Computed maximum atomic spin moment and maximum gap near the Fermi level for a set of point defects in crystals that contain oxygen

For 9 point defects in crystals that contain oxygen, the maximum atomic spin moment and maximum gap near the Fermi level were calculated with rev-vdW-DF2 in VASP 6.6.1 and are given in the table. The geometries come from a prior relaxation with r2SCAN.

| crystal | crystal structure | defect | max. spin moment of an atom (μB) | max. gap near the Fermi level (eV) |
|---|---|---|---|---|
| Sn2O3 | – | Bi-doped, sheet, cell of 30 atoms | 0.196 | 2.1 |
| HfTiO4 | P2_1/m | N-doped, cell of 24 atoms | 0.471 | 2.4 |
| SiO2 | I-42d | Bi-doped, cell of 48 atoms | 0.159 | 3.9 |
| MgO2 | Pa-3 | Na-doped, cell of 48 atoms | 0.060 | 3.8 |
| ThSiO4 | I4_1/amd | Th vacancy, cell of 35 atoms | 0.305 | 4.8 |
| TiZnO3 | R-3 | Ga-doped, cell of 40 atoms | 0.126 | 2.9 |
| CaSnO3 | R-3 | 12.5% Ga | 0.098 | 3.1 |
| LiTaO3 | R3c | Pd-doped, cell of 40 atoms | 0.728 | 1.2 |
| Ag3SeNO3 | R3c | Ge-doped, cell of 32 atoms | 0.000 | 0.5 |

The largest maximum atomic spin moment in the table belongs to Pd-doped LiTaO3 (0.728 μB), the smallest to Ge-doped Ag3SeNO3 (0.000 μB). In this table, maximum gap near the Fermi level and maximum atomic spin moment show no clear relation.